**The elastic constant C33, Young's modulus and bulk modulus of crystals of space group R-3m that contain germanium**

This table brings together 12 crystals of space group R-3m that contain germanium and their elastic constant C33, Young's modulus and bulk modulus. The numbers come from MACE-MPA-0 calculations run in MACE.

| crystal | C33 (GPa) | Young's modulus (GPa) | bulk modulus (GPa) |
|---|---|---|---|
| Al4Ge | 57.16 | 33.3 | 47.94 |
| Ge3Sn3As8 | 74.06 | 29.6 | 53.09 |
| Ge2SeS | 90.23 | 83.9 | 65.20 |
| Ge3Sn3P8 | 105.34 | 46.8 | 68.64 |
| SiGe | 165.43 | 117.6 | 78.45 |
| Si4Ge | 165.41 | 118.1 | 82.02 |
| TaNbGe2 | 174.77 | 148.5 | 144.92 |
| GeB4 | 318.22 | 178.4 | 166.10 |
| Ge3Sn3N8 | 349.75 | 257.3 | 180.27 |
| SiGe5N8 | 485.95 | 381.8 | 206.12 |
| Hf3Ge3N8 | 399.51 | 283.4 | 210.62 |
| Zr2Hf2GeO10 | 280.66 | 236.4 | 232.31 |

Of all the crystals in the table, SiGe5N8 has the highest elastic constant C33 at 485.95 GPa, while Al4Ge has the lowest elastic constant C33 at 57.16 GPa. On the whole, crystals with a higher elastic constant C33 also have a higher Young's modulus, though not every pair follows this.

Ge3Sn3As8 goes against this: its elastic constant C33 is higher than that of Al4Ge (74.06 GPa against 57.16 GPa), yet its Young's modulus is lower (29.6 GPa against 33.3 GPa). With only one element changing down its group, the elastic constant C33 drops steadily: Ge3Sn3N8 349.75 GPa, Ge3Sn3P8 105.34 GPa, Ge3Sn3As8 74.06 GPa.